# Survey of formation energy, density and volume per atom in crystals that contain indium

This table brings together the formation energy, density and volume per atom of 9 crystals that contain indium. The numbers come from calculations with PBE in Quantum ESPRESSO. Mean atomic masses are included for reference. They come from the formulas, not from the calculations.

| crystal | structure | mean atomic mass (u) | formation energy (eV/atom) | density (g/cm³) | volume per atom (Å³) |
|---|---|---|---|---|---|
| InPb | CsCl type | 161 | 0.0184 | 8.9 | 29.9 |
| GaInAs2 | P4/mmm | 84 | 0.1240 | 6.2 | 22.4 |
| MgTiIn2N4 | P-6m2 | 45 | -0.3736 | 5.5 | 13.6 |
| GaIn3Sb3P | Pmm2 | 101 | -0.1044 | 5.2 | 32.3 |
| Cs2InTlF6 | Fm-3m | 70 | -2.5393 | 5.2 | 22.3 |
| NaLiIn2O2 | P4/mmm | 49 | -0.9716 | 5.1 | 15.8 |
| GaInS3 | R-3 | 56 | -0.5086 | 4.5 | 20.7 |
| AlIn3P4 | R3m | 62 | -0.3167 | 4.1 | 24.9 |
| Cs2InBiBr4Cl2 | I4/mmm | 98 | -1.3554 | 4.0 | 41.2 |

The volume per atom and the mean atomic mass follow each other fairly well. A larger volume per atom usually means a higher mean atomic mass. Not every crystal fits, though. Cs2InBiBr4Cl2 has a volume per atom of 41.2 Å³ against 29.9 Å³ for InPb, but its mean atomic mass, at 98 u, is lower than the 161 u of InPb. At the top of the range, the volume per atom of Cs2InBiBr4Cl2 is largest, at 41.2 Å³. At the bottom sits MgTiIn2N4, with 13.6 Å³.

PBE usually gives volumes slightly larger than measured, so densities come out slightly too low.